Data on maximum gap near the Fermi level and maximum atomic spin moment for point defects in crystals that contain titanium

For 16 point defects in crystals that contain titanium, the table reports maximum gap near the Fermi level and maximum atomic spin moment. All entries come from HSE06 calculations run in VASP 6.6.1. Geometries come from an earlier relaxation with PBE.

```
crystal      crystal structure                                             defect  max. gap near the Fermi level (eV)  max. spin moment of an atom (μB)
La2TiZnO6                  R-3                Zn-on-La antisite, cell of 30 atoms                                 4.2                              0.09
Zr2HfTiO8                I-42m                   H interstitial, cell of 25 atoms                                 3.5                              0.87
ZrHf2TiO8                 Pmm2                          F-doped, cell of 24 atoms                                 3.4                              0.87
TiGeO4                    Pnc2                         Al-doped, cell of 24 atoms                                 3.2                              0.30
ZrTi3O8                     P1                  Li interstitial, cell of 25 atoms                                 3.0                              0.72
TiSiO4                  I4_1md                                              25% V                                 2.9                              1.01
ZrTiPb2O6                 Pmm2                                             25% Bi                                 2.7                              0.47
HfTi3O8                   P2/m                                            12.5% F                                 2.5                              0.65
PbTiO3                    P4mm                                             25% Ta                                 2.3                              0.72
Cs4TiGeCl12               R-3m        Cl vacancy (next to 1 Ti), cell of 35 atoms                                 2.0                              0.90
TiMoBi2O8                   C2  Ti-on-Bi antisite (site 2 of 2), cell of 24 atoms                                 1.6                              0.73
TiSnPb2O6                 I4mm                                            8.33% F                                 1.5                              0.34
ZrTi2Pb3O9                Pmm2                                            11.1% N                                 1.5                              0.54
Sr3Ti2O7                I4/mmm                       Ti vacancy, cell of 23 atoms                                 1.3                              0.75
SrTiO3        cubic perovskite                                              25% V                                 1.1                              0.96
BaSrTi2O6                 P4mm         Ti vacancy (5-fold site), cell of 29 atoms                                 0.9                              0.75
```

- At 1.01 μB, the maximum atomic spin moment of TiSiO4 with 25% V is the largest listed. The Zn-on-La antisite in La2TiZnO6 sits at the other end with 0.09 μB.
- In this set, knowing the maximum atomic spin moment of a crystal says little about its maximum gap near the Fermi level.
- The Li interstitial in ZrTi3O8 and the Ti-on-Bi antisite in TiMoBi2O8 have nearly the same maximum atomic spin moment (0.72 μB and 0.73 μB) but clearly different maximum gap near the Fermi level: 3.0 eV against 1.6 eV.